## Results for crystals with the bcc structure: lattice parameter a and density

The table lists lattice parameter a and density for 15 crystals with the bcc structure, all calculated with PBE in VASP 6.6.1.

```
crystal	a (Å)	density (g/cm³)
Be	2.50	1.9
H	1.81	0.6
Gd	4.05	7.9
Sn	3.81	7.1
Br	3.77	5.0
Zn	3.14	7.0
Mg	3.57	1.8
Pr	3.88	8.0
Yb	4.09	8.4
B	2.31	2.9
Ni	2.80	8.9
Zr	3.57	6.7
Cu	2.89	8.7
Ag	3.30	9.9
Re	3.11	20.5
```

The lattice parameter a and the density did not follow each other in any clear way here. At the top of the range in lattice parameter a stood Yb with 4.09 Å, and at the bottom H with 1.81 Å.